The table below lists the mean nearest-neighbour distance and maximum zone-centre phonon frequency without LO shift of 6 crystals that contain titanium, calculated with PBEsol in ABINIT 10.8.3.

<table>
<tr><th>crystal</th><th>mean nearest-neighbour distance (Å)</th><th>max. phonon at Γ, no LO shift (cm⁻¹)</th></tr>
<tr><td>BaTiO3 (cubic perovskite)</td><td>2.15</td><td>467.40</td></tr>
<tr><td>SrTiO3 (cubic perovskite)</td><td>2.11</td><td>534.97</td></tr>
<tr><td>TiN (rock salt)</td><td>2.10</td><td>536.74</td></tr>
<tr><td>TiC (rock salt)</td><td>2.15</td><td>540.35</td></tr>
<tr><td>TiSiO4 (Cmmm)</td><td>1.82</td><td>851.95</td></tr>
<tr><td>TiSiO4 (F-43m)</td><td>1.65</td><td>1071.78</td></tr>
</table>

Crystals with a larger mean nearest-neighbour distance mostly have a lower maximum zone-centre phonon frequency without LO shift. Compared with SrTiO3, TiC has the larger mean nearest-neighbour distance (2.15 Å against 2.11 Å), but its maximum zone-centre phonon frequency without LO shift, 540.35 cm⁻¹, is higher than the 534.97 cm⁻¹ of SrTiO3.